## Crystals of three elements: band gaps

Below you'll find band gaps of 16 crystals of three elements, as calculated with G0W0@LDA in ABINIT. All calculations start from structures already relaxed with r2SCAN. Mean atomic masses are taken from the formulas rather than calculated.

| crystal | structure | mean atomic mass (u) | band gap (eV) |
|---|---|---|---|
| TaFeSb | half-Heusler | 120 | 0.8 |
| CsGeI3 | cubic perovskite | 117 | 1.1 |
| YGaN2 | P-4m2 | 47 | 1.3 |
| NaLi2Sb | Heusler | 40 | 1.3 |
| TlGeI3 | R3m | 132 | 1.5 |
| ZrSO | half-Heusler | 46 | 1.9 |
| SnPbO3 | P4mm | 75 | 2.8 |
| AlAgS2 | P6_3/mmc | 50 | 2.8 |
| BaTiO3 | cubic perovskite | 47 | 3.1 |
| LiAlS2 | P6_3/mmc | 25 | 3.3 |
| SrTiO3 | cubic perovskite | 37 | 3.3 |
| CsLi3S2 | P-3m1 | 36 | 4.4 |
| YAlO3 | P3m1 | 33 | 4.6 |
| YScO3 | P3m1 | 36 | 5.7 |
| KCaF3 | cubic perovskite | 27 | 10.2 |
| CsMgF3 | cubic perovskite | 43 | 10.6 |

For TaFeSb the band gap is 0.8 eV, the smallest in the set, whereas CsMgF3 reaches 10.6 eV, the largest. In general, a higher mean atomic mass goes with a smaller band gap in this table. CsMgF3 goes against this: its mean atomic mass is higher than that of LiAlS2 (43 u against 25 u), yet its band gap is larger, 10.6 eV against 3.3 eV.